Values: distance to the site's neighbours and change in volume per atom of 11 point defects in crystals that contain germanium, obtained from PBEsol calculations run in VASP 6.6.1.

\begin{tabular}{lrrrr}
\hline
crystal & crystal structure & defect & mean distance to neighbours (Å) & change in volume (\%) \\
\hline
Ti4Co7Ge6 & Im-3m & Fe-doped, cell of 34 atoms & 2.363 & -0.118 \\
Si2GeSnO8 & Cmmm & Sb-doped, cell of 48 atoms & 2.048 & 2.852 \\
SiGeN2O & Cc & 16.7\% Ga & 1.869 & 2.699 \\
CdGeAs2 & Aem2 & 12.5\% Sb & 2.669 & 1.718 \\
GeSn3C2 & P3m1 & 12.5\% N & 2.266 & 0.874 \\
Si7Ge & Amm2 & Bi-doped, cell of 32 atoms & 2.636 & 1.747 \\
Si3Ge3N8 & P-6 & 6.25\% C & 1.823 & 1.520 \\
GeNi2O4 & spinel & Pb-doped, cell of 28 atoms & 2.122 & 4.637 \\
SiGeSnN4 & Cc & Nb-doped, cell of 28 atoms & 1.963 & -0.815 \\
Si2GeSn & Pmm2 & In-doped, cell of 32 atoms & 2.592 & 1.705 \\
NbMoGe4 & Pmc2\_1 & 12.5\% Sn & 2.903 & 3.392 \\
\hline
\end{tabular}

These data show no clear trend of change in volume per atom with distance to the site's neighbours. Averaged over the 3 crystals that contain oxygen, the change in volume per atom is 3.396 %, against 1.253 % for the remainder. The change in volume per atom ranges from −0.815 % for Nb-doped SiGeSnN4 to 4.637 % for Pb-doped GeNi2O4.